Fluorine interstitials: gap between filled and empty levels and defect formation energy

Using VASP 6.6.1 with LDA, the gap between filled and empty levels and defect formation energy of 8 fluorine interstitials were calculated, and they are listed in the following table.

```
crystal,crystal structure,defect,gap between filled and empty levels (eV),defect formation energy (eV)
LiAlO2,R-3m,"F interstitial, cell of 29 atoms",0.95,2.233
MgZnO2,R-3m,"F interstitial, cell of 29 atoms",0.79,1.776
SiC,P3m1,"F interstitial, cell of 41 atoms",0.00,1.453
SiO2,P4_12_12,"F interstitial, cell of 25 atoms",0.26,0.204
LiNbO3,R3c,"F interstitial, cell of 41 atoms",0.44,0.190
ZnCdO2,P-4m2,"F interstitial, cell of 33 atoms",0.00,-0.877
CeO2,I4_1/amd,"F interstitial, cell of 31 atoms",0.00,-1.267
NaLi3S2,Fd-3m,"F interstitial, cell of 25 atoms",0.00,-2.211
```

The gap between filled and empty levels and the defect formation energy tend to rise together: a larger gap between filled and empty levels usually goes with a higher defect formation energy. An exception is the F interstitial in LiNbO3, whose gap between filled and empty levels of 0.44 eV is larger than that of the F interstitial in SiC (0.00 eV), while its defect formation energy, 0.190 eV, is lower than that of the F interstitial in SiC, 1.453 eV.

The energies listed are for neutral defects, taking the pure elements as the source and sink of atoms.